## Table of density and volume per atom for crystals that contain tin

For 12 crystals that contain tin, we calculated the density and volume per atom with PBE, using the unnamed code, and gathered the results in the table.

<table>
<tr><th>crystal</th><th>structure</th><th>density (g/cm³)</th><th>volume per atom (Å³)</th></tr>
<tr><td>Si7Sn</td><td>Cm</td><td>2.961</td><td>22.10</td></tr>
<tr><td>Si4SnC3</td><td>Cm</td><td>3.878</td><td>14.30</td></tr>
<tr><td>Si2GeSn</td><td>Cm</td><td>4.127</td><td>24.90</td></tr>
<tr><td>Cs2RbSn3I9</td><td>P-3m1</td><td>4.141</td><td>49.44</td></tr>
<tr><td>SiGeSnAs4</td><td>P2</td><td>4.927</td><td>24.99</td></tr>
<tr><td>SiGe3Sn2</td><td>Cmc2_1</td><td>4.972</td><td>26.91</td></tr>
<tr><td>SiGe4Sn3</td><td>Cm</td><td>5.023</td><td>27.88</td></tr>
<tr><td>Cu2HgSnSe4</td><td>I-42m</td><td>6.190</td><td>25.56</td></tr>
<tr><td>SnPb3Se4</td><td>Pm-3m</td><td>7.424</td><td>29.53</td></tr>
<tr><td>NbSn2</td><td>Fddd</td><td>8.011</td><td>22.82</td></tr>
<tr><td>AuSn2Sb2</td><td>Pban</td><td>8.430</td><td>26.71</td></tr>
<tr><td>InAg9SnBi</td><td>P3m1</td><td>9.832</td><td>19.89</td></tr>
</table>

No crystal in the table exceeds the volume per atom of Cs2RbSn3I9, at 49.44 Å³, and none falls below that of Si4SnC3, at 14.30 Å³. In this table, volume per atom and density show no clear connection. The density of a crystal is its mean atomic mass divided by its volume per atom. For a mass in u and a volume in Å³, multiply by 1.6605 to express this in g/cm³. SiGe3Sn2 and AuSn2Sb2 have nearly the same volume per atom, 26.91 Å³ and 26.71 Å³, but clearly different densities: 4.972 g/cm³ against 8.430 g/cm³. Expect slightly low densities here, since PBE usually gives volumes a little larger than measured.